Using PW91 in FLEUR, we computed the density of states near the Fermi level and Fermi velocity of 12 crystals of space group P3m1. The table summarizes what came out. Structural relaxation was done separately, with PBEsol, ahead of the calculations reported here. Note for newcomers: the mean atomic mass column comes from the chemical formula, not from the calculations.

| crystal | DOS within 0.2 eV of the Fermi level (states/eV per atom) | mean atomic mass (u) | mean Fermi velocity (×10⁵ m/s) |
|---|---|---|---|
| AlAg | 0.26 | 67 | 8.73 |
| TaNbCN | 0.60 | 75 | 3.37 |
| InAuPd2 | 0.51 | 131 | 5.44 |
| TiAl2Rh | 0.95 | 51 | 2.07 |
| Cu2AgAu | 0.29 | 108 | 11.26 |
| NbMoN | 0.61 | 68 | 5.43 |
| TiMoN | 0.40 | 53 | 4.93 |
| Si2GeC | 0.25 | 35 | 5.32 |
| TiVCN | 0.80 | 31 | 2.14 |
| TiTaCN | 0.73 | 64 | 2.58 |
| TiNbCN | 0.72 | 42 | 2.44 |
| HfMoN | 0.31 | 96 | 5.77 |

- In most rows, a higher density of states near the Fermi level is paired with a lower Fermi velocity. Treat this as a tendency, not a rule.
- HfMoN and Si2GeC go against this tendency. The density of states near the Fermi level of HfMoN (0.31 states/eV per atom) is higher than that of Si2GeC (0.25 states/eV per atom), yet its Fermi velocity (5.77 ×10⁵ m/s) is higher than the Fermi velocity of Si2GeC (5.32 ×10⁵ m/s).
- A second exception is NbMoN, which has a higher density of states near the Fermi level than TiMoN (0.61 states/eV per atom against 0.40 states/eV per atom), yet its Fermi velocity is higher than that of TiMoN (5.43 ×10⁵ m/s against 4.93 ×10⁵ m/s).
- The highest Fermi velocity in the table belongs to Cu2AgAu, and the lowest Fermi velocity belongs to TiAl2Rh.
- For the 5 crystals that contain titanium, the mean Fermi velocity comes to 2.83 ×10⁵ m/s. For all others it comes to 6.47 ×10⁵ m/s.
- Take TiVCN 2.14 ×10⁵ m/s, TiNbCN 2.44 ×10⁵ m/s, TiTaCN 2.58 ×10⁵ m/s. Here one element steps down its group each time, and the Fermi velocity goes up every time.